**Point defects in crystals that contain germanium: maximum shift of a host atom and outward shift of the neighbours**

For 8 point defects in crystals that contain germanium, the maximum shift of a host atom and outward shift of the neighbours were calculated in tblite 0.8.0 with GFN1-xTB. The results are tabulated here.

```
crystal	crystal structure	defect	max. shift of a host atom (Å)	mean outward shift of neighbours (Å)
Si3Ge5	Pmm2	Si vacancy (next to 3 Ge and 1 Si), +0.75% biaxial strain in the (100) plane, cell of 31 atoms	0.18	-0.12
SiGe3	R-3m	Ge-on-Si antisite, cell of 32 atoms	0.04	0.03
Si3GeC4	P3m1	C vacancy (site 4 of 4), cell of 31 atoms	0.52	-0.16
Ge4Sn	Imm2	Ge vacancy (site 5 of 5), cell of 29 atoms	0.29	-0.20
SiGe	C2/m	Ge-on-Si antisite (site 1 of 3), cell of 36 atoms	0.04	0.04
Ge2Sn	P-6m2	Ge-on-Sn antisite (next to 3 Ge and 1 Sn), cell of 36 atoms	0.16	-0.15
Ge5Sn3	P-43m	Sn-on-Ge antisite (next to 1 Ge and 3 Sn), cell of 32 atoms	0.16	0.15
Si2GeN4	R3m	Si-on-Ge antisite (6-fold site), cell of 28 atoms	0.12	-0.11
```

A larger outward shift of the neighbours mostly goes with a smaller maximum shift of a host atom in this table. The Sn-on-Ge antisite in Ge5Sn3 has a larger outward shift of the neighbours than the Ge-on-Si antisite in SiGe3 (0.15 Å against 0.03 Å). Its maximum shift of a host atom is nevertheless larger: 0.16 Å against 0.04 Å.